For 11 crystals that contain tellurium, the band gaps were calculated with PBEsol+SOC, using VASP. The results are collected in the table that follows. Before these calculations, the structures were relaxed with a different method, r2SCAN. Unlike the other columns, the mean atomic mass was not calculated but derived from each formula.

```
crystal             band gap (eV)  mean atomic mass (u)
Mg2TeSe (I-42d)               2.0                  63.8
ZnBeTe2 (P3m1)                1.4                  82.4
MgZnTe2 (P3m1)                0.9                  86.2
YAgTe2 (P3m1)                 0.7                 113.0
Zn2GaAgTe4 (I-42m)            0.4                 102.3
ZnCdTe2 (P3m1)                0.3                 108.2
HfPdTe4 (P-3m1)               0.0                 132.6
PdPtTe4 (P-3m1)               0.0                 135.3
ZrPdTe4 (P-3m1)               0.0                 118.0
TiPdTe4 (P-3m1)               0.0                 110.8
Mn2GaAgTe4 (I-42m)            0.0                  99.7
```

A larger band gap usually goes along with a lower mean atomic mass, although the pattern is not strict. The tendency does not hold everywhere. For YAgTe2, the band gap is 0.7 eV, above the 0.0 eV of Mn2GaAgTe4, but the mean atomic mass of YAgTe2, 113.0 u, is higher than that of Mn2GaAgTe4, 99.7 u.